Runs in VASP 6.6.1 with r2SCAN+D3(BJ) gave the formation energies of the 7 crystals that contain titanium listed in the table. The column for mean atomic mass came from the chemical formula alone, not from any calculation.

| crystal | structure | mean atomic mass (u) | formation energy (eV/atom) |
|---|---|---|---|
| TiClO | Pmmn | 33.1 | −2.6102 |
| TiSeS | P2/m | 53.0 | −1.4395 |
| ZrTi3Se4S4 | Cm | 56.6 | −1.4917 |
| Ti2W2Te3S5 | Cm | 83.9 | −0.8357 |
| HfTiSe4 | C2/m | 90.4 | −1.4203 |
| TiMoTe4 | Pmn2_1 | 109.0 | −0.4473 |
| ZrHfTi2Te8 | P2/m | 115.5 | −0.9177 |

In most cases, a crystal with a higher formation energy also showed a higher mean atomic mass. Against this tendency, the mean atomic mass of TiSeS (53.0 u) was lower than that of ZrTi3Se4S4 (56.6 u), even though TiSeS had the higher formation energy (−1.4395 eV/atom against −1.4917 eV/atom). The formation energy ranged from −2.6102 eV/atom for TiClO up to −0.4473 eV/atom for TiMoTe4.